A data brief on crystals of space group Amm2 that contain oxygen: band gap, effective hole mass and effective electron mass

For 6 crystals of space group Amm2 that contain oxygen, the band gap, effective hole mass and effective electron mass were calculated with PBEsol, using CP2K, and are listed in the table. All geometries had been relaxed with PBE prior to the calculations reported here. Unlike the other columns, the mean atomic mass is taken from the formula, not calculated.

| crystal | band gap (eV) | hole mass (mₑ) | electron mass (mₑ) | mean atomic mass (u) |
|---|---|---|---|---|
| Ba2CaTi3O9 | 2.211 | 1.25 | 0.776 | 40 |
| KLuTi2O6 | 2.377 | 1.55 | 1.815 | 41 |
| RbLuTi2O6 | 2.430 | 1.61 | 2.767 | 45 |
| CsLuTi2O6 | 2.708 | 1.91 | 1.323 | 50 |
| Ba3ZrSnPbO9 | 0.723 | 1.13 | 0.225 | 65 |
| ZrHfSn2Pb4O12 | 1.882 | 0.62 | 0.429 | 76 |

As a rule, the effective electron mass is larger where the band gap is larger, though the trend is not strict. Compare CsLuTi2O6 with KLuTi2O6: the band gap is 2.708 eV for CsLuTi2O6 and 2.377 eV for KLuTi2O6, so CsLuTi2O6 has the larger band gap. Its effective electron mass, however, is smaller, 1.323 mₑ against 1.815 mₑ.

PBEsol usually gives band gaps that are smaller than those measured.